Crystals of space group I4/mcm that contain gold compared by lattice parameter c and density of states near the Fermi level

The table lists 6 crystals of space group I4/mcm that contain gold with their lattice parameter c and density of states near the Fermi level. We calculate all values with PBEsol in the unnamed code.

| crystal | c (Å) | DOS within 0.2 eV of the Fermi level (states/eV per atom) |
|---|---|---|
| Na2Au | 5.560 | 0.30 |
| GaAuTe2 | 6.990 | 0.58 |
| InAu2 | 8.070 | 0.29 |
| AgAu2 | 5.307 | 0.30 |
| Th2Au | 5.870 | 1.23 |
| Tl2Au | 5.631 | 0.39 |

In this table the lattice parameter c and the density of states near the Fermi level show no clear relation. The density of states near the Fermi level ranges from 0.29 states/eV per atom for InAu2 to 1.23 states/eV per atom for Th2Au.